Here we collect 14 point defects in crystals that contain oxygen and list their gap between filled and empty levels and distance to the site's neighbours. All values were calculated with HSE06, using the unnamed code.

```
crystal     crystal structure                      defect  gap between filled and empty levels (eV)  mean distance to neighbours (Å)
K2Ge2Pb2O7                P-3  Cs-doped, cell of 39 atoms                                       4.3                             3.09
SrO2                     Cmcm                    6.25% Ba                                       4.4                             2.64
BaZrO3       cubic perovskite                     4.17% P                                       1.3                             2.44
Ti3PbO7                P2_1/m  Sn-doped, cell of 44 atoms                                       2.7                             2.41
LiNbO3                    R3c                    7.14% Cu                                       3.0                             2.39
LiNbO2               P6_3/mmc                    2.78% Se                                       2.4                             2.38
CaGe2O5                  Pbam  Se-doped, cell of 32 atoms                                       2.6                             2.30
MgO                 rock salt  Se-doped, cell of 54 atoms                                       2.2                             2.28
ZnSnO3                    R-3  Ge-doped, cell of 40 atoms                                       1.8                             2.28
AlAgO2               P6_3/mmc                      25% As                                       1.7                             2.11
SrTiO3                 I4/mcm  Ag-doped, cell of 40 atoms                                       0.0                             2.02
Ta2O5                    C2/c  Ag-doped, cell of 28 atoms                                       1.6                             1.99
Bi2SeO2                I4/mmm                      25% Ga                                       1.5                             1.90
MgBi2O6              P4_2/mnm                      25% As                                       1.2                             1.85
```

The largest distance to the site's neighbours in the table belongs to Cs-doped K2Ge2Pb2O7, at 3.09 Å, and the smallest to MgBi2O6 with 25% As, at 1.85 Å. A larger distance to the site's neighbours usually goes with a larger gap between filled and empty levels in this table. This is a tendency, and it has exceptions. A counterexample is BaZrO3 with 4.17% P, which has a larger distance to the site's neighbours than Se-doped MgO (2.44 Å against 2.28 Å) and still a gap between filled and empty levels that is smaller (1.3 eV against 2.2 eV).